The table below holds calculated values of volume per atom and density for 14 crystals that contain lanthanum. All of them come from LDA runs in CP2K 2026.2.

\begin{tabular}{lrrr}
\hline
crystal & structure & volume per atom (Å³) & density (g/cm³) \\
\hline
LaCu5 & P6/mmm & 14.9 & 8.49 \\
LaCd & CsCl type & 28.3 & 7.38 \\
La2Ni2I & P-6m2 & 24.3 & 7.12 \\
LaSbTe4 & P-6m2 & 33.7 & 6.34 \\
La3Al & Cu3Au type & 29.3 & 6.28 \\
LaY3As4 & Pm-3m & 24.4 & 6.00 \\
La2GeI2 & C2/m & 35.5 & 5.66 \\
LaYGeI2 & P2/m & 32.9 & 5.59 \\
LaSO & Cmce & 18.6 & 5.55 \\
KLaTi2O6 & Amm2 & 11.5 & 5.35 \\
KLaTi2O6 & P4/mmm & 11.5 & 5.34 \\
RbLaSe2 & R-3m & 32.0 & 4.96 \\
CsLaSi4 & C222\_1 & 23.5 & 4.53 \\
Cs2NaLaBr2Cl4 & I4/mmm & 32.3 & 3.75 \\
\hline
\end{tabular}

The volume per atom and the density show no clear relation in this table. The relation we use is simple: density equals mean atomic mass over volume per atom. In units of u and Å³, a factor of 1.6605 turns this into g/cm³.